For this report I calculated the density and band gap of 8 crystals that contain lead with WC, using Quantum ESPRESSO, and the results are collected in the table. The mean atomic mass in the table is not a result of my calculations. It follows directly from the formula of each crystal.

| crystal | density (g/cm³) | band gap (eV) | mean atomic mass (u) |
|---|---|---|---|
| RhPb (NiAs type) | 12.66 | 0.0 | 155.1 |
| Pb3BiN (Pm-3m) | 11.00 | 0.0 | 168.9 |
| PbTe (rock salt) | 8.32 | 0.6 | 167.4 |
| PbTe (NiAs type) | 8.18 | 0.0 | 167.4 |
| Pb2TeS (P4/mmm) | 7.96 | 0.0 | 143.5 |
| PbS (rock salt) | 7.73 | 0.2 | 119.6 |
| PbSb2O6 (P-31m) | 6.81 | 1.8 | 60.7 |
| PbSbAsO6 (P312) | 6.69 | 1.9 | 55.5 |

Of all the crystals in the table, RhPb has the highest density (12.66 g/cm³) and PbSbAsO6 the lowest (6.69 g/cm³). In general I found that a higher density goes together with a higher mean atomic mass, but not in every case. I noticed at least one case that does not fit. With 12.66 g/cm³, the density of RhPb is higher than the 8.32 g/cm³ of PbTe (rock salt), but the mean atomic mass of RhPb is lower, at 155.1 u against 167.4 u. Density is the mean atomic mass divided by the volume per atom. For PbTe (rock salt) the volume per atom is 33.422 Å³, and for RhPb it is 20.334 Å³. This is why PbTe (rock salt) is less dense than RhPb, even though its atoms are heavier.